The table lists minimum optical phonon frequency, volume per atom, minimum direct gap and formation energy for 8 crystals that contain sulfur. All values were calculated with rVV10 in the unnamed plane-wave code.

| crystal | structure | min. optical phonon at Γ (cm⁻¹) | volume per atom (Å³) | minimum direct gap (eV) | formation energy (eV/atom) |
|---|---|---|---|---|---|
| Zr3SeS5 | R3 | 59.4 | 23.64 | 1.3 | -1.6384 |
| InSbS | C2/m | 45.5 | 30.24 | 0.8 | -0.3712 |
| GeSb2S4 | R3m | 40.5 | 24.29 | 0.2 | -0.3492 |
| InS | P-6m2 | 22.4 | 27.24 | 0.4 | -0.6175 |
| ZnPbS2 | P6_3mc | 21.1 | 24.83 | 1.5 | -0.6814 |
| Pb4Te2SeS | Pm | 20.1 | 33.27 | 0.6 | -0.4706 |
| GaSBr | Pmmn | -108.8 | 23.58 | 1.4 | -0.7877 |
| Pb2SO | P-4m2 | -123.0 | 23.64 | 0.4 | -0.6236 |

No clear link between the minimum optical phonon frequency and the volume per atom appears in these data. At 59.4 cm⁻¹, Zr3SeS5 has the highest minimum optical phonon frequency in the table. At the other end stands Pb2SO, with -123.0 cm⁻¹. Negative entries in the table denote imaginary phonon frequencies. Such a frequency shows that the structure is unstable in the form given.